Calculated mean nearest-neighbour distance and surface energy for films that contain aluminium

For 9 films that contain aluminium, we calculated the mean nearest-neighbour distance and surface energy with PET-MAD-S 1.6, using UPET. The results are collected in the following table.

```
crystal,crystal structure,film,mean nearest-neighbour distance (Å),surface energy (J/m²)
Al2GaInN4(11-20),P3m1,6.5 Å,1.869,1.7
AlAgO2(10-10),P6_3/mmc,7.5 Å,1.931,1.0
Al3Ag(111),Cu3Au type,4.7 Å,2.820,0.8
AlB2N3(010),Cm,4.0 Å,1.542,2.2
Al3CuAg(11-20),P3m1,6.3 Å,2.537,1.0
Al2CuSiN4(11-20),P-6m2,4.7 Å,1.812,2.1
Al2O3(110),C2/m,8.5 Å,1.755,2.2
AlRh(110),CsCl type,6.4 Å,2.550,2.1
AlGa2As2N(100),I-4m2,5.6 Å,2.186,0.8
```

Of all crystals here, AlB2N3(010) comes out with the smallest mean nearest-neighbour distance, 1.542 Å. At the other end is Al3Ag(111), with 2.820 Å. On the whole, a higher surface energy tends to come with a smaller mean nearest-neighbour distance. An exception: AlRh(110) has a surface energy of 2.1 J/m² and AlAgO2(10-10) one of 1.0 J/m², so the surface energy of AlRh(110) is higher. Even so, the mean nearest-neighbour distance of AlRh(110) (2.550 Å) is larger than that of AlAgO2(10-10) (1.931 Å).